We calculate the net spin moment per atom, electron affinity, ionisation energy and mean nearest-neighbour distance of 12 single layers. We use PBE and run the calculations in SIESTA. The table below shows the results.

```
crystal,net moment per atom (μB),electron affinity (eV),ionisation energy (eV),mean nearest-neighbour distance (Å)
MnCl2,1.667,4.361,6.33,2.5571
CrI2,1.333,4.308,4.51,2.7740
CrFeBr6,1.000,6.083,6.53,2.5352
MnPS3,1.000,4.891,5.30,2.1777
CoBrCl,1.000,5.813,5.98,2.4956
CoI2,0.983,5.173,5.20,2.7929
MgMnCl4,0.833,4.420,6.60,2.5472
MnCdCl4,0.833,4.224,6.51,2.5825
MnBi2Se4,0.714,4.592,5.35,2.8289
MnBi2S4,0.714,4.716,5.70,2.7058
NiI2,0.667,4.663,5.13,2.7575
CrCoS2Br2,0.500,5.666,5.71,2.3536
```

Compare the mean nearest-neighbour distance with the net spin moment per atom. No clear trend links them in this set. The mean nearest-neighbour distance of CrI2 is 2.7740 Å. The mean nearest-neighbour distance of NiI2 is 2.7575 Å, nearly the same. Yet the net spin moment per atom is 1.333 μB for CrI2 and 0.667 μB for NiI2.